# Net spin moments per atom across crystals that contain iridium

The following table gives net spin moments per atom for 7 crystals that contain iridium. The values were obtained from LAK calculations performed with VASP 6.6.1. Mean atomic mass is included as a quantity fixed by the formula, independent of the calculations.

```
crystal            mean atomic mass (u)  net moment per atom (μB)
SrCaIr2O6 (Amm2)                     61                       0.2
NdAuIrSi3 (P-6m2)                   103                       0.6
Fe2IrSn (F-43m)                     106                       1.5
SrIrO3 (Cmcm)                        66                       0.2
NbCo2Ir (Heusler)                   101                       1.2
CaIrO3 (Cmcm)                        56                       0.2
Co2NiIr (P3m1)                       92                       1.3
```

The table shows a tendency for mean atomic mass and net spin moment per atom to increase together: where the mean atomic mass is higher, the net spin moment per atom is mostly larger. NdAuIrSi3 and Co2NiIr run against this tendency. The mean atomic mass of NdAuIrSi3 is higher (103 u against 92 u), yet its net spin moment per atom is smaller (0.6 μB against 1.3 μB). A close agreement in mean atomic mass between NdAuIrSi3 (103 u) and NbCo2Ir (101 u) is not reflected in their net spin moment per atom, which is 0.6 μB for NdAuIrSi3 and 1.2 μB for NbCo2Ir.